# Calculated elastic constant C12, longitudinal speed of sound and elastic constant C44 of crystals of space group R-3m

UPET 0.3.1 calculations with PET-OMat-S gave the elastic constant C12, longitudinal speed of sound and elastic constant C44 of the 17 crystals of space group R-3m in the table.

| crystal | C12 (GPa) | longitudinal speed of sound (km/s) | C44 (GPa) |
|---|---|---|---|
| Lu2BiSb | 31 | 3.136 | 42.9 |
| HfAu3 | 130 | 3.216 | 38.8 |
| CsK3Cl4 | 8 | 3.328 | 10.9 |
| Ag4Pt | 90 | 3.595 | 22.8 |
| Sc2BiP | 57 | 4.170 | 37.2 |
| LaMg2Pd9 | 100 | 4.224 | 16.7 |
| HfNbGe2 | 83 | 4.499 | 91.3 |
| Hf2Ni3S2 | 90 | 4.606 | 52.7 |
| FeW3 | 191 | 5.107 | 110.8 |
| Hf2Ta3N5 | 207 | 5.258 | 165.5 |
| CuRhO2 | 93 | 5.389 | 12.0 |
| Nb2W3Mo3 | 178 | 5.439 | 114.5 |
| SrHfN2 | 80 | 5.936 | 97.1 |
| Ta4CrC5 | 165 | 6.283 | 202.8 |
| YAlN2 | 128 | 7.414 | 94.5 |
| GaAlN2 | 104 | 8.587 | 127.1 |
| Sc7InN8 | 100 | 8.796 | 118.2 |

Crystals with a higher elastic constant C44 tend to have a higher longitudinal speed of sound. Not every pair fits. Although the elastic constant C44 of Lu2BiSb is higher than that of CuRhO2 (42.9 GPa, 12.0 GPa), its longitudinal speed of sound, 3.136 km/s, is lower than the 5.389 km/s of CuRhO2.

If the table is split, the 5 crystals that contain nitrogen come to a mean longitudinal speed of sound of 7.198 km/s, the rest to 4.416 km/s. The longitudinal speed of sound is highest for Sc7InN8 (8.796 km/s) and lowest for Lu2BiSb (3.136 km/s).